Crystals of two elements: elastic constant C12 and elastic constant C13

The table below lists the elastic constant C12 and elastic constant C13 of 9 crystals of two elements, which we calculate with vdW-DF-C09 in SIESTA. We take the mean atomic mass from the formula, not from the calculations.

| crystal | C12 (GPa) | C13 (GPa) | mean atomic mass (u) |
|---|---|---|---|
| CaCl2 (R-3m) | 18.2 | 18 | 36.99 |
| CdCl2 (R-3m) | 22.6 | 16 | 61.10 |
| HgCl2 (R-3m) | 28.5 | 19 | 90.50 |
| NbTe2 (P6_3/mmc) | 37.5 | 20 | 116.04 |
| PdPb2 (I4/mmm) | 54.0 | 51 | 173.61 |
| Mg3P2 (P-3m1) | 54.6 | 33 | 26.97 |
| Ge3C (P3m1) | 59.0 | 43 | 57.48 |
| AgAu (P4/mmm) | 87.1 | 128 | 152.42 |
| RhW (WC type) | 294.5 | 200 | 143.38 |

The table shows a tendency for elastic constant C12 and elastic constant C13 to rise together. The tendency does not hold for CdCl2 and CaCl2. With 22.6 GPa against 18.2 GPa, CdCl2 has the higher elastic constant C12, yet its elastic constant C13 (16 GPa) is lower than that of CaCl2 (18 GPa).